**The maximum atomic spin moment, density of states near the Fermi level and mean nearest-neighbour distance of crystals that contain osmium, as calculated**

Here are 9 crystals that contain osmium with their maximum atomic spin moment, density of states near the Fermi level and mean nearest-neighbour distance, calculated with r2SCAN using the unnamed code.

```
crystal	max. spin moment of an atom (μB)	DOS within 0.2 eV of the Fermi level (states/eV per atom)	mean nearest-neighbour distance (Å)
HoOs2Sn2 (I4/mmm)	3.75	1.16	2.7624
Ta4Fe2IrOs (R-3m)	2.14	0.62	2.7018
Rb2OsBr6 (Fm-3m)	1.26	0.61	2.7653
K2OsBr6 (Fm-3m)	1.25	0.57	2.7496
Tl2OsBr6 (Fm-3m)	1.22	0.54	2.7406
MnCoOsSi (F-43m)	3.01	0.52	2.5054
Na2OsBr6 (Fm-3m)	1.24	0.51	2.7295
SrMnOsO4 (I4mm)	3.99	0.36	1.9975
NaCa2OsO6 (Fm-3m)	0.44	0.33	2.0741
```

In terms of density of states near the Fermi level, the range runs from 0.33 states/eV per atom for NaCa2OsO6 up to 1.16 states/eV per atom for HoOs2Sn2. On the whole, the mean nearest-neighbour distance rises with the density of states near the Fermi level in this table. Ta4Fe2IrOs and K2OsBr6 go the other way. The density of states near the Fermi level is 0.62 states/eV per atom for Ta4Fe2IrOs and 0.57 states/eV per atom for K2OsBr6, so higher for Ta4Fe2IrOs, but the mean nearest-neighbour distance of Ta4Fe2IrOs is smaller, 2.7018 Å against 2.7496 Å. Each step down the group in Na2OsBr6 0.51 states/eV per atom, K2OsBr6 0.57 states/eV per atom, Rb2OsBr6 0.61 states/eV per atom gives a higher value of the density of states near the Fermi level.